Here we look at 11 crystals of two elements. The table shows their volume per atom, Young's modulus and minimum optical phonon frequency. We calculated these values with SevenNet-0, using SevenNet.

```
crystal   structure  volume per atom (Å³)  Young's modulus (GPa)  min. optical phonon at Γ (cm⁻¹)
Mg3Bi2        Pn-3m                32.337                     15                            -50.1
Cu5Pt          C2/m                12.633                    123                             69.6
CoCu3    Cu3Au type                11.764                    123                            159.2
Hf6C5          C2/m                13.771                    284                            119.7
Ga4Ni3         C2/m                14.510                     77                             64.0
V2Co         I4/mcm                12.698                    123                            116.1
Ni3B           R-3c                 9.983                    112                             64.8
MoB2       P6_3/mmc                 9.248                    316                             74.5
SiC            P3m1                10.496                    305                            162.6
Si9Sn           I-4                21.476                    100                            114.5
Ni7Pd          Pmmm                11.409                    188                             68.1
```

Let us start with the Young's modulus. MoB2 has the highest Young's modulus in the table, at 316 GPa. Mg3Bi2 has the lowest, at 15 GPa. There is a tendency in the table. Crystals with a larger volume per atom generally show a lower Young's modulus. It holds for most crystals, but not necessarily for all. The trend has exceptions, and Hf6C5 and Ni3B are one example. Hf6C5 has a larger volume per atom than Ni3B (13.771 Å³ versus 9.983 Å³). Still, the Young's modulus of Hf6C5 is higher (284 GPa versus 112 GPa). Check the table for negative phonon frequencies first. A negative number marks an imaginary frequency. If the table has one, the structure is not stable as it stands.